**Computed values of formation energy and degree of spin polarisation near the Fermi level for crystals of space group P4/mmm**

The table below lists the formation energy and degree of spin polarisation near the Fermi level of 11 crystals of space group P4/mmm, as I calculated them with PBE in VASP.

| crystal | formation energy (eV/atom) | degree of spin polarisation (%) |
|---|---|---|
| Mn2GaCoN | −0.270 | 1.93 |
| TiTaAg2 | 0.225 | 4.23 |
| BaCaV2O6 | −2.691 | 10.04 |
| CaRuSO2 | −1.299 | 17.62 |
| CoNiRu2 | 0.297 | 35.37 |
| Mn2ZnPd | −0.055 | 37.88 |
| CoCu5 | 0.064 | 47.93 |
| NbRuPb2O6 | −1.574 | 50.37 |
| ZrRuPb2O6 | −1.687 | 53.16 |
| Cu6PdRuN2 | 0.368 | 66.71 |
| PrVSO2 | −2.175 | 87.15 |

No crystal here has a degree of spin polarisation near the Fermi level above that of PrVSO2 (87.15 %) or below that of Mn2GaCoN (1.93 %). In these data the degree of spin polarisation near the Fermi level shows no clear dependence on the formation energy.